This page gives calculated net spin moment per atom and Fermi velocity for 8 crystals of two elements. The calculations were done in VASP at the LAK level. These calculations start from structures that had already been relaxed with r2SCAN.

| crystal | net moment per atom (μB) | mean Fermi velocity (×10⁵ m/s) |
|---|---|---|
| CuF (I4/mmm) | 0.036 | 1.966 |
| CoRu3 (Pmm2) | 0.362 | 3.846 |
| CrRh3 (Cu3Au type) | 0.434 | 5.168 |
| V3Zn (Cu3Au type) | 0.463 | 3.535 |
| ThFe2 (I4/mmm) | 1.387 | 2.884 |
| ThMn2 (I4/mmm) | 1.989 | 2.929 |
| Fe3Pt (Cu3Au type) | 2.354 | 3.163 |
| Mn3Ge (Cu3Au type) | 2.424 | 3.168 |

Sorting by Fermi velocity does not bring the net spin moment per atom into any recognisable order. The net spin moment per atom ranges from 0.036 μB for CuF up to 2.424 μB for Mn3Ge.